Calculated distance to the site's neighbours, substitution energy and change in volume per atom for phosphorus-doped crystals

The table below lists the distance to the site's neighbours, substitution energy and change in volume per atom of 15 phosphorus-doped crystals, calculated with PBEsol in VASP.

| crystal | crystal structure | defect | mean distance to neighbours (Å) | substitution energy (eV) | change in volume (%) |
|---|---|---|---|---|---|
| SiC | Pmma | P-doped, cell of 32 atoms | 1.8223 | 1.50 | −0.833 |
| KS | P-62m | P-doped, cell of 36 atoms | 2.1180 | 1.92 | 0.745 |
| Rh3Sn2S2 | R-3m | P-doped, cell of 28 atoms | 2.2794 | 0.17 | −0.260 |
| GaInN2 | P3m1 | P-doped, cell of 36 atoms | 2.2823 | 0.96 | 3.221 |
| Mg2ZnO3 | I4/mmm | P-doped, cell of 30 atoms | 2.3048 | 6.85 | 6.025 |
| Si3Ge | P-4m2 | P-doped, cell of 32 atoms | 2.3346 | 0.16 | −1.184 |
| Al2Ga3As5 | Cm | P-doped, cell of 30 atoms | 2.3814 | −0.20 | −0.790 |
| GaAlAs2 | P-4m2 | P-doped, cell of 32 atoms | 2.3836 | −0.19 | −0.729 |
| HfTa2C3 | I4/mmm | P-doped, cell of 30 atoms | 2.3999 | 1.83 | 2.901 |
| MgSiAs2 | I-42d | P-doped, cell of 32 atoms | 2.4117 | −0.23 | −0.753 |
| MgZnTe2 | P3m1 | P-doped, cell of 36 atoms | 2.4208 | 1.55 | −1.871 |
| HfNbC2 | P-6m2 | P-doped, cell of 36 atoms | 2.4544 | 0.44 | 2.524 |
| SiGeSn | P-3m1 | P-doped, cell of 24 atoms | 2.4655 | 0.33 | −0.171 |
| CdPbTeSe | R3m | P-doped, +3% biaxial strain in the (0001) plane, cell of 28 atoms | 2.7910 | 1.28 | −1.742 |
| Sn3Te2Se | P-3m1 | P-doped, −0.75% biaxial strain in the (0001) plane, cell of 24 atoms | 2.8580 | 0.98 | −1.172 |

Whatever the substitution energy, the change in volume per atom varies without any evident dependence on it in this set. The highest substitution energy in the set belongs to P-doped Mg2ZnO3 (6.85 eV), and the lowest belongs to P-doped MgSiAs2 (−0.23 eV). The defects are neutral, and their energies refer to atoms exchanged with the pure elements.